**Computed change in volume per atom, substitution energy and distance to the site's neighbours for oxygen-doped crystals that contain nitrogen**

For 8 oxygen-doped crystals that contain nitrogen, we calculate the change in volume per atom, substitution energy and distance to the site's neighbours with MACE-MPA-0, running the calculations in MACE 0.3.16, and collect the results in the table below.

| crystal | crystal structure | defect | change in volume (%) | substitution energy (eV) | mean distance to neighbours (Å) |
|---|---|---|---|---|---|
| Hf4C3N | R-3m | O-doped, cell of 32 atoms | -0.8 | -3.739 | 2.35 |
| LaY4N5 | R-3m | O-doped, cell of 30 atoms | -0.4 | -3.592 | 2.53 |
| Sc5AlN6 | P2/m | O-doped, cell of 24 atoms | -0.4 | -3.323 | 2.27 |
| YScAl4N6 | Cm | O-doped, cell of 36 atoms | 0.0 | -2.321 | 2.03 |
| ZrTiN2 | P4/mmm | O-doped, cell of 32 atoms | 0.1 | -1.741 | 2.31 |
| YAlInN3 | P3m1 | O-doped, cell of 24 atoms | 0.5 | -2.901 | 2.34 |
| Hf2TiN3 | P2/m | O-doped, cell of 24 atoms | 0.5 | -1.632 | 2.32 |
| TaNbCN | P3m1 | O-doped, cell of 32 atoms | 0.6 | -1.867 | 2.29 |

- Crystals with a higher substitution energy mostly have a larger change in volume per atom as well.
- With a substitution energy of -1.741 eV, O-doped ZrTiN2 outranks O-doped YAlInN3 at -2.901 eV. Its change in volume per atom, however, comes out smaller: 0.1 % for O-doped ZrTiN2 against 0.5 % for O-doped YAlInN3.
- Between O-doped Hf4C3N, at -0.8 %, and O-doped TaNbCN, at 0.6 %, lie the changes in volume per atom of all the other crystals.

Each defect is neutral, and its energy describes the exchange of atoms with the pure elements.